This file holds density and band gap for 9 crystals that contain indium. The values come from r2SCAN calculations run in VASP 6.6.1. These calculations do not show whether all of these crystals can be made. Some exist only on paper.

| crystal | density (g/cm³) | band gap (eV) |
|---|---|---|
| ScAl2InN4 (P4/mmm) | 5.38 | 0.835 |
| Ga2In3Tl3C6 (Pm) | 8.09 | 0.000 |
| AlGaInSb3 (Cc) | 5.14 | 0.754 |
| In3P2N (Pm) | 5.32 | 0.000 |
| Al3Ga2In5As10 (Pm) | 5.02 | 0.572 |
| InAuPd2 (Heusler) | 12.99 | 0.000 |
| CsRb3Li2In2Cl12 (R3m) | 3.25 | 4.000 |
| ScAl2InN4 (P3m1) | 4.41 | 2.130 |
| In6SbN5 (Cm) | 6.72 | 0.000 |

Among these crystals, the density of InAuPd2 is highest, at 12.99 g/cm³. The density of CsRb3Li2In2Cl12 is lowest, at 3.25 g/cm³. Crystals with a larger band gap mostly have a lower density. There are exceptions. The trend does not hold for ScAl2InN4 (P4/mmm) and Al3Ga2In5As10. Band gap: 0.835 eV for ScAl2InN4 (P4/mmm), 0.572 eV for Al3Ga2In5As10. Density: 5.38 g/cm³ for ScAl2InN4 (P4/mmm), 5.02 g/cm³ for Al3Ga2In5As10. So ScAl2InN4 (P4/mmm) has the larger band gap, but its density is higher.